For 12 crystals of space group R-3m, the longitudinal speed of sound and volume per atom were calculated with SevenNet-l3i5 in SevenNet. The results are given below.

```
crystal     longitudinal speed of sound (km/s)  volume per atom (Å³)
Al4InN5                                   9.10                 9.321
Mg2Al3GaO8                                8.71                10.005
Y4AlN5                                    6.96                13.585
MgZn4O5                                   6.46                10.082
Mg2GaIn3O8                                6.22                12.669
Nb2CoNiSi2                                6.01                15.496
TiNbAl2Ru4                                5.79                14.568
MnCdO2                                    5.19                12.510
Mg2Pt3O8                                  4.46                12.159
CdSnAs2                                   3.64                23.545
Ba2CuO2F                                  3.43                22.674
LiAu3O2                                   2.66                16.271
```

Crystals with a higher longitudinal speed of sound tend to have a smaller volume per atom, though not without exception. Compare Y4AlN5 and Mg2Pt3O8: the longitudinal speed of sound is 6.96 km/s for Y4AlN5 and 4.46 km/s for Mg2Pt3O8, so Y4AlN5 has the higher longitudinal speed of sound. Its volume per atom is nevertheless larger, at 13.585 Å³ against 12.159 Å³.

Of the crystals listed, 4 contain aluminium. Their mean longitudinal speed of sound is 7.64 km/s, while the others average 4.76 km/s. Across the table, Al4InN5 is at the top end of the longitudinal speed of sound range with 9.10 km/s, and LiAu3O2 is at the bottom end with 2.66 km/s.